### Computed values for crystals that contain terbium: formation energy and net spin moment per atom outside the frozen 4f shells

Using VASP 6.6.1 with PBE, the formation energy and net spin moment per atom outside the frozen 4f shells were calculated for 10 crystals that contain terbium, and the results are gathered in the table. Note on the columns: the mean atomic mass is derived from the formula, not from the calculations.

```
crystal      structure  formation energy (eV/atom)  net moment per atom, without frozen 4f (μB)  mean atomic mass (u)
Tb12Mn6Pb         Im-3                        0.04                                        0.463                 128.6
Tb4MgCo          F-43m                       −0.14                                        0.000                 119.8
Tb5Fe4Sb4          R3m                       −0.32                                        0.509                 115.8
Tb2InFe2          C2/c                       −0.10                                        0.517                 108.9
Tb2MnGe2          C2/m                       −0.68                                        0.000                 103.6
Tb3V2Ge3          Cmcm                       −0.56                                        0.151                  99.6
TbCoGe            Pnma                       −0.65                                        0.000                  96.8
Tb4Zn4CoGe6     Cmc2_1                       −0.46                                        0.084                  92.8
TbNi8Si3          C2/c                       −0.57                                        0.000                  59.4
Tb2Ni12Si7         P-6                       −0.68                                        0.000                  58.0
```

Taken as a group, the 3 crystals that contain cobalt show a mean net spin moment per atom outside the frozen 4f shells of 0.028 μB. For the remaining crystals the mean is 0.234 μB. Looking down the table, the crystals with a larger net spin moment per atom outside the frozen 4f shells mostly show a higher formation energy as well. Still, there are departures from the trend, such as Tb3V2Ge3 and Tb4MgCo. Here Tb3V2Ge3 has the larger net spin moment per atom outside the frozen 4f shells, at 0.151 μB against 0.000 μB, while its formation energy is lower, at −0.56 eV/atom against −0.14 eV/atom.